### Densities of states near the Fermi level of crystals that contain tungsten

For 7 crystals that contain tungsten we calculated the densities of states near the Fermi level with r2SCAN, using GPAW, and the results are collected in the following table. Before these calculations, the structures were relaxed with a different method, rev-vdW-DF2. We list the mean atomic mass for reference. It is worked out from the formula, not from the calculations.

\begin{tabular}{lrr}
\hline
crystal & DOS within 0.2 eV of the Fermi level (states/eV per atom) & mean atomic mass (u) \\
\hline
HfWTe4 (P3m1) & 0.30 & 145.46 \\
NbWSe4 (P-6m2) & 0.46 & 98.77 \\
WC (R3m) & 0.40 & 97.93 \\
TiWSe4 (P-6m2) & 0.23 & 91.27 \\
WSn2Se4S2 (P3m1) & 0.19 & 89.03 \\
WMoP2Br2 (P-6m2) & 1.03 & 83.59 \\
WS2 (P6\_3mc) & 0.35 & 82.65 \\
\hline
\end{tabular}

Knowing the mean atomic mass of a crystal here tells us little about its density of states near the Fermi level. Of the crystals in the table, WMoP2Br2 has the highest density of states near the Fermi level, at 1.03 states/eV per atom, and WSn2Se4S2 has the lowest density of states near the Fermi level, at 0.19 states/eV per atom. With mean atomic masses of 83.59 u and 82.65 u, WMoP2Br2 and WS2 are nearly alike in this respect, yet the density of states near the Fermi level of WMoP2Br2 is 1.03 states/eV per atom and that of WS2 is 0.35 states/eV per atom.